Computed work function and surface energy for a set of films that contain copper

We start with 9 films that contain copper. Their work function and surface energy were calculated with PBEsol in VASP, and the table shows the results.

| crystal | crystal structure | film | work function (eV) | surface energy (J/m²) |
|---|---|---|---|---|
| InCuAg2(11-20) | P3m1 | 8.9 Å | 4.23 | 0.686 |
| Al2Cu(010) | Cmcm | 11.7 Å | 4.50 | 1.290 |
| ScInCu(11-20) | P6_3/mmc | 6.7 Å | 4.30 | 1.500 |
| Al2Cu3(001) | C2/m | 10.3 Å | 4.49 | 1.540 |
| ZnCu2(001) | Cmcm | 9.2 Å | 4.55 | 1.588 |
| AlNi2Cu(110) | Pmm2 | 8.3 Å | 4.85 | 1.658 |
| AlNiCu(11-20) | P3m1 | 6.7 Å | 4.46 | 1.810 |
| Ni2Cu3(001) | Immm | 6.2 Å | 4.83 | 2.049 |
| Ni3Cu(111) | Cu3Au type | 6.0 Å | 5.18 | 2.119 |

If you sort the table by surface energy, you will find that a higher surface energy generally means a larger work function. AlNiCu(11-20) and Al2Cu(010) are an example that does not fit. Although the surface energy of AlNiCu(11-20) is higher (1.810 J/m², versus 1.290 J/m² for Al2Cu(010)), its work function is smaller (4.46 eV, versus 4.50 eV).